**Values of band gap and lattice parameter a in crystals of space group C222_1 that contain phosphorus**

For 6 crystals of space group C222_1 that contain phosphorus I have put together the band gap and lattice parameter a below. None of these numbers are measured. They come from r2SCAN calculations run in VASP.

```
crystal,band gap (eV),a (Å)
In3As2P,0.39,6.0421
AlGaInSb2P,0.54,6.0678
Al3SbAsP,1.37,5.7747
K4ZnP2,1.59,5.7010
AlGaIn3P5,1.62,5.7133
AlPO4,6.32,7.1017
```

Of the crystals in the table, AlPO4 has the largest lattice parameter a (7.1017 Å) and K4ZnP2 the smallest lattice parameter a (5.7010 Å). There is no clear pattern linking the lattice parameter a to the band gap in these data.